## Comparing estimated Vickers hardness, effective electron mass and bulk modulus in crystals of space group P3m1

Using VASP with r2SCAN, the estimated Vickers hardness, effective electron mass and bulk modulus were calculated for 6 crystals of space group P3m1. The table below shows what came out.

```
crystal   estimated Vickers hardness (GPa)  electron mass (mₑ)  bulk modulus (GPa)
GeSiC2                               27.33                0.38                 209
AlGa2N3                              17.88                0.22                 202
AlGa2P3                               8.41                0.38                  89
Al2InP3                               6.80                0.35                  83
Ga5InAs6                              6.46                0.04                  69
InAlSb2                               4.01                0.09                  49
```

The bulk modulus and the effective electron mass tend to go together here. In most cases, a crystal whose bulk modulus is higher also has an effective electron mass that is larger, although there can be exceptions. One exception is given by AlGa2N3 and AlGa2P3, with values of bulk modulus of 202 GPa and 89 GPa and values of effective electron mass of 0.22 mₑ and 0.38 mₑ. Here the crystal with the higher bulk modulus, AlGa2N3, has the smaller effective electron mass. The 3 crystals that contain indium have a mean effective electron mass of 0.16 mₑ, while the rest have a mean of 0.33 mₑ.